Calculations with PBE in GPAW were carried out for 10 point defects in crystals that contain indium, and the resulting defect formation energy, maximum shift of a host atom and outward shift of the neighbours are collected in the table.

| crystal | crystal structure | defect | defect formation energy (eV) | max. shift of a host atom (Å) | mean outward shift of neighbours (Å) |
|---|---|---|---|---|---|
| Al8GaInAs10 | Cm | As vacancy (site 8 of 10), cell of 39 atoms | 3.9 | 0.47 | -0.288 |
| Al3InAs4 | Amm2 | In vacancy, cell of 31 atoms | 3.2 | 0.43 | -0.251 |
| AlInCu2Se4 | I-4 | In vacancy, cell of 31 atoms | 2.3 | 0.18 | -0.166 |
| AlIn3As4 | Pmm2 | Al-on-In antisite (site 1 of 2), cell of 32 atoms | -0.4 | 0.15 | -0.144 |
| LiInTe2 | I-42d | In vacancy, cell of 31 atoms | 3.8 | 0.14 | -0.126 |
| GaInSe2 | – | In vacancy, sheet, cell of 31 atoms | 2.8 | 0.78 | 0.012 |
| Al3InP4 | Amm2 | Al vacancy (site 2 of 2), cell of 31 atoms | 5.0 | 0.19 | 0.044 |
| Li2InPd | F-43m | In-on-Li antisite (next to 4 In and 4 Li), cell of 32 atoms | 0.5 | 0.10 | 0.087 |
| Ti4InSbC2 | P-6m2 | Ti vacancy (site 2 of 2), cell of 31 atoms | 4.5 | 0.10 | 0.090 |
| AlInAs2 | P-4m2 | As-on-Al antisite, +2% biaxial strain in the (001) plane, cell of 32 atoms | 2.0 | 0.13 | 0.130 |

Where a crystal has a larger outward shift of the neighbours than another, its maximum shift of a host atom is in most cases smaller. An exception is found for the In vacancy in GaInSe2 and the In vacancy in AlInCu2Se4: the In vacancy in GaInSe2 has the larger outward shift of the neighbours of the two (0.012 Å against -0.166 Å), yet its maximum shift of a host atom is larger (0.78 Å against 0.18 Å).